**Effective electron mass, volume per atom and formation energy calculated for crystals of three elements**

The table below lists the effective electron mass, volume per atom and formation energy of 13 crystals of three elements. All values were calculated with r2SCAN in the unnamed plane-wave code.

| crystal | structure | electron mass (mₑ) | volume per atom (Å³) | formation energy (eV/atom) |
|---|---|---|---|---|
| MgHfO3 | I4/mcm | 0.4 | 12.2 | -3.070 |
| Cd5Se4S | Imm2 | 0.1 | 28.1 | -0.773 |
| Mg2Nb2O7 | C2/m | 2.0 | 13.5 | -2.933 |
| K4I3Cl | Pm-3m | 0.4 | 41.8 | -1.893 |
| LiYS2 | I-42d | 0.8 | 25.6 | -1.915 |
| TiSnS4 | I-4 | 0.7 | 27.0 | -0.851 |
| ZnSnP2 | I-42d | 0.1 | 22.6 | -0.274 |
| SrTiO3 | P4mm | 0.6 | 12.0 | -3.459 |
| RePbF6 | R-3m | 1.7 | 13.8 | -2.431 |
| AlAuTe2 | I-42d | 0.1 | 30.0 | -0.348 |
| Th2SN2 | I4/mmm | 0.9 | 19.8 | -2.161 |
| LiSbS3 | R3c | 0.6 | 20.2 | -0.473 |
| CdZnS2 | P-4m2 | 0.2 | 22.3 | -0.893 |

Of all the crystals in the table, ZnSnP2 had the highest formation energy (-0.274 eV/atom), and SrTiO3 had the lowest formation energy (-3.459 eV/atom). I found that a larger volume per atom usually went together with a higher formation energy. This did not hold for K4I3Cl and ZnSnP2. The volume per atom of K4I3Cl was larger, 41.8 Å³ against 22.6 Å³, yet its formation energy was lower, -1.893 eV/atom against -0.274 eV/atom. The mean formation energy was -3.154 eV/atom for the 3 crystals that contain oxygen and -1.201 eV/atom for the remaining ones.